Calculated refractive index and longitudinal speed of sound of crystals that contain beryllium

The refractive index and longitudinal speed of sound given here for 8 crystals that contain beryllium were calculated, with PBEsol as the method and the unnamed code as the code.

| crystal | long-wavelength refractive index | longitudinal speed of sound (km/s) |
|---|---|---|
| ZnBe2Cd3Te6 (P1) | 2.920 | 3.6 |
| Zn3Be2CdTe6 (P1) | 2.920 | 3.9 |
| Be2Cd2Te3Se (C2) | 2.848 | 3.9 |
| MgBe4CdTe6 (P3) | 2.723 | 4.1 |
| ZnBeTe2 (Pmc2_1) | 2.855 | 4.2 |
| ZnBe3Se4 (P-43m) | 2.532 | 5.4 |
| ZnBeS2 (Pmc2_1) | 2.399 | 6.5 |
| Be4SO3 (P-43m) | 1.984 | 10.6 |

Of all entries, Be4SO3 has the highest longitudinal speed of sound (10.6 km/s), while ZnBe2Cd3Te6 has the lowest (3.6 km/s). In most cases, the crystal with the higher refractive index has the lower longitudinal speed of sound. Compare ZnBeTe2 and Be2Cd2Te3Se: ZnBeTe2 has a higher refractive index, 2.855 against 2.848, and still its longitudinal speed of sound of 4.2 km/s is higher than the 3.9 km/s of Be2Cd2Te3Se.